**Table of mean nearest-neighbour distance, longitudinal speed of sound and Young's modulus for crystals of two elements**

Values of mean nearest-neighbour distance, longitudinal speed of sound and Young's modulus for 7 crystals of two elements are given below. They were computed with VASP using AM05. Mean atomic mass is derived from the formula, not from the calculations.

```
crystal    structure  mean nearest-neighbour distance (Å)  longitudinal speed of sound (km/s)  mean atomic mass (u)  Young's modulus (GPa)
In2Pd         P4/mmm                                 2.80                                 3.5                 112.0                     62
ZrRu       CsCl type                                 2.80                                 5.8                  96.1                    228
NiAu3     Cu3Au type                                 2.79                                 3.6                 162.4                     94
HfOs       CsCl type                                 2.78                                 4.7                 184.4                    326
HgSe     zinc blende                                 2.67                                 2.9                 139.8                     42
MnNi3     Cu3Au type                                 2.47                                 6.2                  57.8                    274
AlN         wurtzite                                 1.89                                10.5                  20.5                    300
```

Crystals with a higher Young's modulus tend to have a higher longitudinal speed of sound. The tendency does not hold for HfOs compared with MnNi3. Although HfOs has the higher Young's modulus (326 GPa, against 274 GPa for MnNi3), its longitudinal speed of sound of 4.7 km/s is lower than the 6.2 km/s of MnNi3. Young's modulus ranges from 42 GPa for HgSe to 326 GPa for HfOs.